This brief covers 8 carbon-doped crystals that contain silicon. The change in volume per atom and substitution energy in the table come from my PBEsol calculations in the unnamed code.

| crystal | crystal structure | defect | change in volume (%) | substitution energy (eV) |
|---|---|---|---|---|
| SiO2 | P4_2/mnm | C-doped, cell of 48 atoms | 1.28 | 8.644 |
| Si5GeN8 | Pm | C-doped, cell of 42 atoms | 0.87 | 3.635 |
| MgSiN2 | P3m1 | C-doped, cell of 36 atoms | 0.39 | 2.629 |
| Pd2SiGe | Pmc2_1 | C-doped, cell of 32 atoms | -1.22 | 4.318 |
| NiSi | P2_13 | C-doped, cell of 32 atoms | -1.52 | 3.821 |
| SiGe2Sn | P-4m2 | C-doped, cell of 32 atoms | -3.90 | 1.773 |
| Si7Ge | R3 | C-doped, cell of 32 atoms | -4.47 | 0.918 |
| SiGe | R-3m | C-doped, cell of 28 atoms | -4.50 | 1.443 |

The change in volume per atom and the substitution energy tend to rise together in this table. I note an exception in C-doped Si5GeN8 and C-doped Pd2SiGe. The change in volume per atom is 0.87 % for C-doped Si5GeN8 and -1.22 % for C-doped Pd2SiGe, and the substitution energy is 3.635 eV and 4.318 eV, so the substitution energy of C-doped Si5GeN8 is lower. All defects are neutral. Their energies refer to atoms exchanged with the pure elements.